### Computed change in volume per atom and substitution energy for cobalt-doped crystals

The table below lists the change in volume per atom and substitution energy of 16 cobalt-doped crystals, as calculated with r2SCAN in the unnamed code.

```
crystal	crystal structure	defect	change in volume (%)	substitution energy (eV)
WN	WC type	Co-doped, cell of 36 atoms	-0.515	-1.1
LiFeP	P4/nmm	Co-doped, cell of 24 atoms	-0.279	-0.7
FeGe2	I4/mcm	Co-doped, cell of 24 atoms	-0.192	0.0
Mn2Al	I4/mmm	Co-doped, cell of 27 atoms	-0.099	0.1
GaInSbN	R3m	Co-doped, cell of 28 atoms	-2.922	0.1
FeNiSb	R3m	Co-doped, cell of 24 atoms	-0.071	0.2
ThOs2Si2	I4/mmm	Co-doped, cell of 25 atoms	-0.982	0.2
Ti5Ni4P4	I4/m	Co-doped, cell of 26 atoms	-0.200	0.3
Cu3PSe4	Pmn2_1	Co-doped, cell of 32 atoms	-0.035	0.4
Os	hcp	Co-doped, cell of 36 atoms	-0.643	0.7
Ir3W	P6_3/mmc	Co-doped, cell of 24 atoms	-1.007	0.7
VIr3	Cu3Au type	Co-doped, cell of 32 atoms	-0.833	0.7
V3Pt	Pm-3n	Co-doped, cell of 32 atoms	-1.206	1.3
BiFeO3	R3c	Co-doped, cell of 30 atoms	-0.659	1.6
Ti2AlN	P6_3/mmc	Co-doped, cell of 32 atoms	-1.124	1.6
GeO2	Pbcn	Co-doped, cell of 24 atoms	1.066	3.3
```

The substitution energy ranges from -1.1 eV for Co-doped WN to 3.3 eV for Co-doped GeO2. Within this set of crystals, the change in volume per atom shows no evident dependence on the substitution energy.

Only neutral defects are considered here. Atoms added or removed are exchanged with the pure elements.